# Maximum gap near the Fermi level and defect formation energy for nitrogen vacancies

We calculated the maximum gap near the Fermi level and defect formation energy of 8 nitrogen vacancies at the LDA level with GPAW. The values are listed in the table below.

```
crystal    crystal structure                                               defect  max. gap near the Fermi level (eV)  defect formation energy (eV)
Si3N4                  I-43d                          N vacancy, cell of 27 atoms                                 2.0                          5.77
Si2GeN4                   Pm            N vacancy (site 2 of 8), cell of 27 atoms                                 1.6                          5.61
ScAl5N6                   R3            N vacancy (site 2 of 4), cell of 23 atoms                                 1.6                          5.40
TiSiN2O                 P2_1  N vacancy (next to 1 Si and 2 Ti), cell of 29 atoms                                 1.7                          4.36
Be2SiSnN4                I-4                          N vacancy, cell of 31 atoms                                 2.4                          3.84
ScAlInN3                P3m1  N vacancy (next to 3 Al and 3 In), cell of 23 atoms                                 0.9                          2.97
Ge3N4                 P6_3/m            N vacancy (site 2 of 2), cell of 27 atoms                                 1.5                          2.67
YAl2In2N5                R3m           N vacancy (next to 6 In), cell of 39 atoms                                 0.3                          1.95
```

- On the whole, the defect formation energy tends to be higher where the maximum gap near the Fermi level is larger.
- A comparison of the N vacancy in Be2SiSnN4 and the N vacancy in Si2GeN4 runs against this tendency. The N vacancy in Be2SiSnN4 has the larger maximum gap near the Fermi level of the two (2.4 eV against 1.6 eV), while its defect formation energy (3.84 eV) is lower than that of the N vacancy in Si2GeN4 (5.61 eV).
- Across the table, the maximum gap near the Fermi level is largest for the N vacancy in Be2SiSnN4 (2.4 eV) and smallest for the N vacancy in YAl2In2N5 (0.3 eV).

All defects are neutral, and their energies refer to atoms exchanged with the pure elements.